Using SCAN+rVV10 in VASP 6.6.1, the maximum atomic spin moments were calculated for 6 crystals of four elements, and the results are tabulated below. The crystal structures had been relaxed beforehand with PBEsol. Mean atomic masses are given for reference and follow from the formulae.

```
crystal     structure  mean atomic mass (u)  max. spin moment of an atom (μB)
Gd3YSc4O12         Pm                  46.6                              6.84
Ba2SrRuSe6        R-3                  93.7                              1.58
GdY3Sc4O12         Pm                  39.8                              6.84
Ba2SrRuS6         R-3                  65.6                              1.71
Ba2SrRuO6         R-3                  55.9                              1.41
GdYSc2O6       Pmn2_1                  43.2                              6.84
```

On the whole, the maximum atomic spin moment falls as the mean atomic mass rises. Ba2SrRuSe6 and Ba2SrRuO6 run against this: Ba2SrRuSe6 has the higher mean atomic mass (93.7 u against 55.9 u), yet its maximum atomic spin moment is larger, 1.58 μB against 1.41 μB. The mean maximum atomic spin moment is 6.84 μB over the 3 crystals that contain gadolinium and 1.57 μB over the remainder. Down one group of the periodic table, the maximum atomic spin moment follows no single direction: Ba2SrRuO6 1.41 μB, Ba2SrRuS6 1.71 μB, Ba2SrRuSe6 1.58 μB.